The following table holds 17 films that contain aluminium together with their band gap, ionisation energy and electron affinity, all calculated by me with PBEsol in GPAW. Before these calculations, I relaxed the crystal structures with PBE.

```
crystal	crystal structure	film	band gap (eV)	ionisation energy (eV)	electron affinity (eV)
Al4GaP5(100)	I-4	13.1 Å	0.852	5.52	4.67
Al3SbAs2(11-20)	P3m1	8.3 Å	0.893	5.14	4.25
Al6Ga4As5P5(100)	–	8 Å, P at the surface	1.200	5.42	4.22
AlSb(110)	zinc blende	13.2 Å	0.667	4.88	4.21
AlGa2As2P(010)	Imm2	8.0 Å	1.063	5.20	4.14
AlGaAsN(11-20)	P3m1	7.1 Å	0.851	4.93	4.08
Al8SiGeC4(11-20)	–	7 Å, Ge at the surface	0.249	4.18	3.93
AlGaInAs3(010)	Cm	8.3 Å	1.205	5.13	3.92
AlGa2P3(11-20)	P3m1	3.9 Å	1.990	5.80	3.81
AlGa4P5(100)	Imm2	3.9 Å	1.977	5.74	3.77
AlGa3AsP3(010)	Cm	3.9 Å	1.938	5.57	3.64
AlGaInP3(11-20)	P3m1	4.0 Å	2.063	5.67	3.61
GaAlN2(010)	Pmc2_1	5.5 Å	2.177	5.78	3.60
AlInSbN3(100)	–	10 Å, Sb at the surface	1.832	5.03	3.20
AlN(11-20)	wurtzite	6.3 Å	2.756	5.89	3.14
AlBiO3(11-20)	R3c	8.1 Å	2.773	5.25	2.47
Al2O3(0001)	R-3c	4.4 Å	3.504	5.71	2.20
```

In most cases, the crystal with the larger electron affinity has the smaller band gap. One counterexample is Al3SbAs2(11-20) compared with Al8SiGeC4(11-20). Its electron affinity is larger (4.25 eV versus 3.93 eV), while its band gap is larger (0.893 eV versus 0.249 eV).

Among these crystals, the electron affinity of Al4GaP5(100) is largest, at 4.67 eV, while that of Al2O3(0001) is smallest, at 2.20 eV. Of the crystals in the table, 10 contain gallium. Their mean electron affinity is 3.95 eV, against 3.34 eV for the remaining ones.